The following table gives calculated density and lattice parameter a for 8 crystals with the diamond structure. The calculations used PBE+D3(BJ) as implemented in VASP 6.6.1.

| crystal | density (g/cm³) | a (Å) |
|---|---|---|
| Cl | 1.8 | 6.36 |
| Si | 2.3 | 5.42 |
| Ga | 4.8 | 5.79 |
| Te | 4.8 | 7.07 |
| Ge | 5.2 | 5.70 |
| Sn | 5.6 | 6.57 |
| Mo | 7.2 | 5.60 |
| Pb | 8.1 | 6.96 |

No consistent trend connects the lattice parameter a with the density in this table. The density ranges from 1.8 g/cm³ for Cl to 8.1 g/cm³ for Pb.